Computed gap between filled and empty levels, outward shift of the neighbours and defect formation energy of selected point defects in crystals that contain carbon

We calculated the gap between filled and empty levels, outward shift of the neighbours and defect formation energy of 11 point defects in crystals that contain carbon with PBEsol in GPAW, and the table summarizes the results.

| crystal | crystal structure | defect | gap between filled and empty levels (eV) | mean outward shift of neighbours (Å) | defect formation energy (eV) |
|---|---|---|---|---|---|
| Y3InC | Pm-3m | In vacancy, cell of 34 atoms | 0.00 | 0.07 | 3.821 |
| ZnGeSeC | I2_12_12_1 | Se-on-C antisite, cell of 32 atoms | 0.00 | 0.41 | -0.176 |
| SiC | Amm2 | Si vacancy (next to 3 C), +3% biaxial strain in the (001) plane, cell of 31 atoms | 0.00 | 0.26 | 4.507 |
| VInC2 | R3m | V vacancy, cell of 27 atoms | 0.00 | 0.96 | 3.162 |
| Al4C3 | R-3m | Al-on-C antisite (6-fold site), −1.5% biaxial strain in the (0001) plane, cell of 28 atoms | 0.00 | 0.23 | 5.507 |
| Si9Ge2C | P3m1 | Si-on-Ge antisite (site 2 of 2), cell of 48 atoms | 0.00 | -0.04 | -0.153 |
| ScAlTeC | R3m | Sc vacancy, cell of 27 atoms | 0.26 | 0.67 | 6.027 |
| Si2SnC3 | P3m1 | C-on-Si antisite (site 2 of 2), cell of 54 atoms | 0.61 | -0.22 | 4.601 |
| HfSiC2 | R3m | C-on-Si antisite, cell of 28 atoms | 0.92 | -0.27 | 5.067 |
| SiC3 | R3m | C-on-Si antisite, −0.75% biaxial strain in the (0001) plane, cell of 28 atoms | 1.47 | -0.20 | -0.532 |
| B2CS | R3m | S vacancy, cell of 27 atoms | 1.58 | -0.12 | 2.477 |

The outward shift of the neighbours ranges from -0.27 Å for the C-on-Si antisite in HfSiC2 to 0.96 Å for the V vacancy in VInC2. Crystals with a larger gap between filled and empty levels mostly have a smaller outward shift of the neighbours, though this is a tendency and not a strict rule. The Sc vacancy in ScAlTeC and the In vacancy in Y3InC go against this trend. The Sc vacancy in ScAlTeC has the larger gap between filled and empty levels of the two (0.26 eV against 0.00 eV), yet its outward shift of the neighbours (0.67 Å) is larger than that of the In vacancy in Y3InC (0.07 Å). The S vacancy in B2CS and the C-on-Si antisite in Si2SnC3 do not follow the tendency either. Although the gap between filled and empty levels of the S vacancy in B2CS is larger (1.58 eV versus 0.61 eV), the S vacancy in B2CS has an outward shift of the neighbours that is larger than that of the C-on-Si antisite in Si2SnC3, -0.12 Å versus -0.22 Å. The mean outward shift of the neighbours is -0.09 Å for the 5 crystals that contain silicon and 0.37 Å for all others.

The defects are neutral, and their energies are for atoms exchanged with the pure elements.